Using VASP, the effective electron masses of the 6 crystals of space group R3m that contain carbon collected in this table were computed with r2SCAN. Before these calculations, the structures had been relaxed with PBEsol. Unlike the other columns, the mean atomic mass comes from the formula alone, not from the calculations.

```
crystal   electron mass (mₑ)  mean atomic mass (u)
VAlC2                   0.64                  25.5
Ga2CS                   0.33                  45.9
SiC                     0.49                  20.0
Al2CS                   0.33                  24.5
TiSiC2                  0.71                  25.0
Al8C4S3O                0.36                  23.5
```

Averaged over the 3 entries that contain sulfur, the effective electron mass is 0.34 mₑ, whereas the remaining crystals average 0.61 mₑ. Comparing the mean atomic mass with the effective electron mass across the table reveals no systematic trend.